Table of effective hole mass and band gap for crystals of three elements

Calculations with mBJ in VASP gave the effective hole mass and band gap shown here. The table contains 7 crystals of three elements. The crystal structures had been relaxed with LDA before these calculations.

```
crystal	hole mass (mₑ)	band gap (eV)
AlInO3 (R3c)	3.073	4.6
Li2MnO3 (C2/m)	2.894	3.6
Mg3Te2Se (P3m1)	0.603	3.1
LiAlSe2 (R-3m)	0.547	2.3
TiSiO4 (Cmmm)	1.865	2.2
Zn3Te2Se (P3m1)	0.328	2.0
LiAlTe2 (R-3m)	0.386	0.6
```

The band gap ranges from 0.6 eV for LiAlTe2 to 4.6 eV for AlInO3. In most cases, the crystal with the larger band gap also has the larger effective hole mass. Some pairs break this pattern. Against the trend, the effective hole mass of Mg3Te2Se is smaller than that of TiSiO4, at 0.603 mₑ against 1.865 mₑ. This holds although the band gap of Mg3Te2Se is larger, at 3.1 eV against 2.2 eV. For the 3 crystals that contain oxygen, the band gap averages 3.5 eV. For all others it averages 2.0 eV.